## Calculated values of density, formation energy and mean nearest-neighbour distance for a set of crystals of space group Pm that contain silicon

For this table we calculated the density, formation energy and mean nearest-neighbour distance of 12 crystals of space group Pm that contain silicon, using PET-OMat-S as implemented in UPET 0.3.1. No calculation was needed for the mean atomic mass, because it is set by the formula of each crystal.

```json
[
  {"crystal": "Zr2HfTiSi4", "mean atomic mass (u)": 65, "density (g/cm³)": 6.4, "formation energy (eV/atom)": -0.852, "mean nearest-neighbour distance (Å)": 2.57},
  {"crystal": "ZrHf2IrSi4", "mean atomic mass (u)": 94, "density (g/cm³)": 9.5, "formation energy (eV/atom)": -0.653, "mean nearest-neighbour distance (Å)": 2.55},
  {"crystal": "TiV3Co4Si4", "mean atomic mass (u)": 46, "density (g/cm³)": 6.2, "formation energy (eV/atom)": -0.650, "mean nearest-neighbour distance (Å)": 2.35},
  {"crystal": "CoPtIr2Si4", "mean atomic mass (u)": 94, "density (g/cm³)": 11.0, "formation energy (eV/atom)": -0.648, "mean nearest-neighbour distance (Å)": 2.38},
  {"crystal": "Ni3PdPt4Si8", "mean atomic mass (u)": 80, "density (g/cm³)": 9.5, "formation energy (eV/atom)": -0.574, "mean nearest-neighbour distance (Å)": 2.37},
  {"crystal": "Ni6PtIrSi8", "mean atomic mass (u)": 60, "density (g/cm³)": 7.8, "formation energy (eV/atom)": -0.525, "mean nearest-neighbour distance (Å)": 2.32},
  {"crystal": "CoPd4PtSi2Ge", "mean atomic mass (u)": 90, "density (g/cm³)": 10.4, "formation energy (eV/atom)": -0.503, "mean nearest-neighbour distance (Å)": 2.45},
  {"crystal": "NbNi2PtSi4", "mean atomic mass (u)": 65, "density (g/cm³)": 7.5, "formation energy (eV/atom)": -0.375, "mean nearest-neighbour distance (Å)": 2.35},
  {"crystal": "Co3NiSi2Ge2", "mean atomic mass (u)": 55, "density (g/cm³)": 7.2, "formation energy (eV/atom)": -0.369, "mean nearest-neighbour distance (Å)": 2.31},
  {"crystal": "Ta2PtWSi3Ge", "mean atomic mass (u)": 112, "density (g/cm³)": 12.0, "formation energy (eV/atom)": -0.170, "mean nearest-neighbour distance (Å)": 2.52},
  {"crystal": "Co2Pd3Pt2Si", "mean atomic mass (u)": 107, "density (g/cm³)": 12.7, "formation energy (eV/atom)": -0.130, "mean nearest-neighbour distance (Å)": 2.58},
  {"crystal": "Co2Ag2Si3Ge", "mean atomic mass (u)": 61, "density (g/cm³)": 6.9, "formation energy (eV/atom)": -0.072, "mean nearest-neighbour distance (Å)": 2.38}
]
```

The largest mean nearest-neighbour distance in this set belongs to Co2Pd3Pt2Si (2.58 Å). The smallest belongs to Co3NiSi2Ge2 (2.31 Å). Looking at mean nearest-neighbour distance and mean atomic mass side by side, most crystals with a larger mean nearest-neighbour distance also show a higher mean atomic mass. An example that goes the other way: the mean nearest-neighbour distance of Zr2HfTiSi4 (2.57 Å) is larger than that of CoPtIr2Si4 (2.38 Å), and still Zr2HfTiSi4 has a lower mean atomic mass, 65 u compared with 94 u. Similar mean nearest-neighbour distance does not guarantee similar mean atomic mass: Zr2HfTiSi4 has 2.57 Å and 65 u, while Co2Pd3Pt2Si has 2.58 Å and 107 u. Calculations of this kind do not show whether all of these crystals can actually be made, and some of them exist only on paper.